### Computed values for crystals of four elements: densities of states near the Fermi level

For 10 crystals of four elements we have calculated the densities of states near the Fermi level with r2SCAN, using VASP 6.6.1, and the results are collected in the following table. Before these calculations were made, the structures were relaxed with rev-vdW-DF2, a different method. Unlike the other columns, the mean atomic mass is not calculated but follows from the formula alone.

```
crystal             mean atomic mass (u)  DOS within 0.2 eV of the Fermi level (states/eV per atom)
Ta2Si3Sn2C3 (R3m)                   72.0                                                      0.502
PtMo2Te4Se2 (P3m1)                 117.3                                                      0.422
FeWSeS3 (P3m1)                      69.1                                                      0.413
ZrSi4Ge3C2 (R3m)                    44.5                                                      0.388
HfVSe2S2 (P-3m1)                    75.2                                                      0.269
Si4Ge3PbC2 (R3m)                    56.1                                                      0.219
Si4Ge2PbC3 (R3m)                    50.1                                                      0.212
GaInSbN (R3m)                       80.1                                                      0.212
Al2B2PN3 (Pmm2)                     18.6                                                      0.148
ZrPtTe2S2 (Pm)                     100.9                                                      0.132
```

Between the density of states near the Fermi level and the mean atomic mass no clear relation can be seen in this table. The density of states near the Fermi level spans a range from 0.132 states/eV per atom for ZrPtTe2S2 up to 0.502 states/eV per atom for Ta2Si3Sn2C3.